### Table of band gaps for crystals of three elements

Below are band gaps for 12 crystals of three elements. They come from calculations with HSE06@PBE, carried out in GPAW. The crystal structures had been relaxed with PBEsol before these calculations. The mean atomic mass needs no calculation, since it follows from the formula of each crystal.

| crystal | structure | band gap (eV) | mean atomic mass (u) |
|---|---|---|---|
| Mg4H7F | Amm2 | 5.132 | 10.3 |
| MgZnO2 | Amm2 | 3.719 | 30.4 |
| MgGa2O4 | R3m | 4.254 | 32.5 |
| KNbO3 | Pm | 3.796 | 36.0 |
| SrZrN2 | R-3m | 1.347 | 51.7 |
| HfGeO4 | I4_1md | 3.725 | 52.5 |
| Rb2TeCl6 | Fm-3m | 3.278 | 56.8 |
| Zn2PI | R3m | 1.812 | 72.2 |
| Sr2IN | R-3m | 2.975 | 79.0 |
| Al3InSb4 | P-4m2 | 1.562 | 85.4 |
| Cd3HgSe4 | P-43m | 0.970 | 106.7 |
| BiSbSe3 | Cc | 0.697 | 113.5 |

In most pairs of crystals, the one with the higher mean atomic mass has the smaller band gap. The tendency does not hold for Sr2IN and SrZrN2. Although Sr2IN has the higher mean atomic mass, 79.0 u compared with 51.7 u, its band gap of 2.975 eV is larger than the 1.347 eV of SrZrN2. SrZrN2 and HfGeO4 are almost equal in mean atomic mass, at 51.7 u and 52.5 u, but clearly apart in band gap, at 1.347 eV and 3.725 eV.